Listed below are 10 crystals of the CsCl type with their density, lattice parameter a, net spin moment per atom and maximum zone-centre phonon frequency without LO shift. All values were calculated with PBE in VASP 6.6.1.

| crystal | density (g/cm³) | a (Å) | net moment per atom (μB) | max. phonon at Γ, no LO shift (cm⁻¹) |
|---|---|---|---|---|
| NiPd | 10.3 | 2.984 | 0.5 | 207.5 |
| GdZn | 7.9 | 3.607 | 3.8 | 125.4 |
| CoSi | 6.7 | 2.784 | 0.3 | 264.3 |
| FePt | 14.6 | 3.057 | 1.7 | 158.6 |
| DyZn | 8.0 | 3.614 | 2.3 | 127.5 |
| EuMg | 4.6 | 3.999 | 3.6 | 178.8 |
| CoPt | 15.4 | 3.012 | 1.2 | 195.4 |
| GdCu | 8.5 | 3.512 | 3.6 | 123.7 |
| CoRh | 10.3 | 2.968 | 1.6 | 186.1 |
| IrRu | 16.5 | 3.088 | 0.6 | 151.3 |

The lattice parameter a and the net spin moment per atom broadly rise together: the crystals with a larger lattice parameter a mostly have a larger net spin moment per atom. Against this tendency, IrRu has a larger lattice parameter a than CoRh (3.088 Å against 2.968 Å) and still a smaller net spin moment per atom (0.6 μB against 1.6 μB). For the 3 crystals that contain cobalt, the mean net spin moment per atom is 1.0 μB. For the remaining ones, it is 2.3 μB.